Distance to the site's neighbours, change in volume per atom and density of states near the Fermi level of point defects in crystals that contain nitrogen, calculated values

The following table gives the distance to the site's neighbours, change in volume per atom and density of states near the Fermi level for 11 point defects in crystals that contain nitrogen. These values come from r2SCAN calculations carried out in the unnamed code.

```json
[
  {"crystal": "WMoN2", "crystal structure": "P-3m1", "defect": "Hf-doped, cell of 36 atoms", "mean distance to neighbours (Å)": 2.190, "change in volume (%)": 1.09, "DOS within 0.4 eV of the Fermi level (states/eV per atom)": 0.4},
  {"crystal": "Zr2NbC2N", "crystal structure": "P-3m1", "defect": "Mo-doped, cell of 24 atoms", "mean distance to neighbours (Å)": 2.272, "change in volume (%)": -0.71, "DOS within 0.4 eV of the Fermi level (states/eV per atom)": 0.2},
  {"crystal": "Zr2HfTi3N6", "crystal structure": "Cm", "defect": "4.17% S", "mean distance to neighbours (Å)": 2.424, "change in volume (%)": 2.31, "DOS within 0.4 eV of the Fermi level (states/eV per atom)": 0.4},
  {"crystal": "WN", "crystal structure": "WC type", "defect": "5.56% B", "mean distance to neighbours (Å)": 2.197, "change in volume (%)": 0.45, "DOS within 0.4 eV of the Fermi level (states/eV per atom)": 0.5},
  {"crystal": "Al5GaAs3N3", "crystal structure": "P3m1", "defect": "Te-doped, cell of 48 atoms", "mean distance to neighbours (Å)": 2.590, "change in volume (%)": 1.72, "DOS within 0.4 eV of the Fermi level (states/eV per atom)": 0.1},
  {"crystal": "Zr5HfN6", "crystal structure": "P2/m", "defect": "C-doped, cell of 24 atoms", "mean distance to neighbours (Å)": 2.279, "change in volume (%)": 0.68, "DOS within 0.4 eV of the Fermi level (states/eV per atom)": 0.3},
  {"crystal": "In5P3N2", "crystal structure": "R3m", "defect": "Pb-doped, cell of 30 atoms", "mean distance to neighbours (Å)": 2.222, "change in volume (%)": 1.29, "DOS within 0.4 eV of the Fermi level (states/eV per atom)": 0.1},
  {"crystal": "Nb4N5", "crystal structure": "I4/m", "defect": "5% P", "mean distance to neighbours (Å)": 2.320, "change in volume (%)": 2.89, "DOS within 0.4 eV of the Fermi level (states/eV per atom)": 0.3},
  {"crystal": "Ti2CN", "crystal structure": "Pmmn", "defect": "12.5% Pb", "mean distance to neighbours (Å)": 2.308, "change in volume (%)": 7.86, "DOS within 0.4 eV of the Fermi level (states/eV per atom)": 0.4},
  {"crystal": "HfTi4N4", "crystal structure": "I4/m", "defect": "Bi-doped, cell of 36 atoms", "mean distance to neighbours (Å)": 2.439, "change in volume (%)": 3.55, "DOS within 0.4 eV of the Fermi level (states/eV per atom)": 0.5},
  {"crystal": "NbMo3C2N2", "crystal structure": "P3m1", "defect": "S-doped, +1.2% biaxial strain in the (0001) plane, cell of 32 atoms", "mean distance to neighbours (Å)": 2.356, "change in volume (%)": 1.30, "DOS within 0.4 eV of the Fermi level (states/eV per atom)": 0.3}
]
```

Of the crystals in the table, Te-doped Al5GaAs3N3 has the largest distance to the site's neighbours (2.590 Å) and Hf-doped WMoN2 the smallest distance to the site's neighbours (2.190 Å). The change in volume per atom mostly increases together with the distance to the site's neighbours. Compared with Ti2CN with 12.5% Pb, Te-doped Al5GaAs3N3 has a larger distance to the site's neighbours (2.590 Å against 2.308 Å) but a smaller change in volume per atom (1.72 % against 7.86 %), contrary to the trend. Although their distance to the site's neighbours is almost equal, at 2.320 Å for Nb4N5 with 5% P and 2.308 Å for Ti2CN with 12.5% Pb, the two differ clearly in change in volume per atom: 2.89 % against 7.86 %.